**Maximum atomic spin moment and degree of spin polarisation near the Fermi level of crystals of two elements**

Here we compare maximum atomic spin moment and degree of spin polarisation near the Fermi level for 6 crystals of two elements. The values come from calculations with PBEsol, run in FLEUR MaX-R8.1. Each crystal structure was first relaxed with PBE, then used in these calculations.

```
crystal,structure,max. spin moment of an atom (μB),degree of spin polarisation (%)
SmO,rock salt,5.630,95.96
FeGe,P2_13,1.157,72.29
LaCo5,P6/mmm,1.542,80.34
HoAs,rock salt,3.719,97.27
Ni2Pt,CdI2 type,0.767,75.76
FePt,CsCl type,3.049,80.22
```

In most cases, the maximum atomic spin moment is larger when the degree of spin polarisation near the Fermi level is higher. This is a tendency, not a law. Take LaCo5 and FePt. LaCo5 has the higher degree of spin polarisation near the Fermi level, 80.34 % against 80.22 %. But its maximum atomic spin moment is smaller, 1.542 μB against 3.049 μB. Maximum atomic spin moment spans from 0.767 μB for Ni2Pt to 5.630 μB for SmO. So SmO has the largest maximum atomic spin moment and Ni2Pt the smallest maximum atomic spin moment.